Change in volume per atom, maximum gap near the Fermi level and distance to the site's neighbours across point defects in crystals that contain lithium

The table below lists the change in volume per atom, maximum gap near the Fermi level and distance to the site's neighbours of 8 point defects in crystals that contain lithium, all calculated with LDA in GPAW.

```
crystal     crystal structure                                                               defect  change in volume (%)  max. gap near the Fermi level (eV)  mean distance to neighbours (Å)
SrLi2GeS4               I-42m  Al-doped, +0.8% biaxial strain in the (001) plane, cell of 32 atoms                 -0.51                               2.040                           2.2325
Li6VBr8                 Fm-3m                                            S-doped, cell of 30 atoms                 -0.36                               1.111                           2.3658
Li2Te            antifluorite                                                             6.25% As                 -1.39                               2.118                           2.5893
Li4Zn4AsP3              P-43m                                           Ag-doped, cell of 24 atoms                  0.93                               0.821                           2.6823
Li5Br2Cl3                R-3m                                            I-doped, cell of 40 atoms                  1.86                               4.431                           2.7386
Li2Mg2BiAs              P-4m2                                                             12.5% Sn                 -0.39                               0.382                           2.7633
CaLi6Cl8                Fm-3m                                           Pb-doped, cell of 30 atoms                 11.14                               3.014                           2.9688
NaLi3S2                 Fd-3m                                           Sr-doped, cell of 24 atoms                  5.84                               3.045                           3.0644
```

There is a general tendency for the distance to the site's neighbours to be larger when the change in volume per atom is larger, but it is a tendency, not a strict rule. Compare Ag-doped Li4Zn4AsP3 with Li2Mg2BiAs with 12.5% Sn. Although Ag-doped Li4Zn4AsP3 has the larger change in volume per atom, 0.93 % against -0.39 %, its distance to the site's neighbours of 2.6823 Å is smaller than that of Li2Mg2BiAs with 12.5% Sn, 2.7633 Å. If you sort by change in volume per atom, Pb-doped CaLi6Cl8 comes out on top with 11.14 % and Li2Te with 6.25% As at the bottom with -1.39 %.